# Calculated formation energy and band gap of crystals that contain oxygen

For 16 crystals that contain oxygen, the table gives formation energy and band gap as calculated with PBE in VASP.

```
crystal     structure  formation energy (eV/atom)  band gap (eV)
Mg2ZnHgO4        P4mm                     -1.6160          0.000
Zr3VO8           Immm                     -3.0859          0.000
CaIrS2O          Cmcm                     -1.0908          0.000
TaBiSe2O2        Cmmm                     -1.1134          0.000
MgCdCo4O6        P3m1                     -1.0190          0.000
LiOsSn2O6       Fm-3m                     -1.1257          0.000
SrAl2PbO6         R32                     -2.2793          0.000
BaSnSO2          P4mm                     -1.7371          0.000
MgCuO2           P3m1                     -1.5260          0.000
MoTe3O12         P4/m                     -1.0177          0.645
La3Si2N3O4      I-4m2                     -2.1975          1.168
ScAlBi2O6        Imm2                     -2.1088          1.705
InBO3            Pmmn                     -1.8920          1.782
Rb3AuO2          R-3c                     -0.9832          1.923
Ba3HfTi2O9      P-3m1                     -3.2136          2.130
Li4GeO4          Cmcm                     -2.0158          4.144
```

The formation energy is highest for Rb3AuO2 and lowest for Ba3HfTi2O9, at -0.9832 eV/atom and -3.2136 eV/atom. In this table, formation energy and band gap show no clear relation. These results say nothing about whether every crystal listed can be made. Some of them exist only on paper.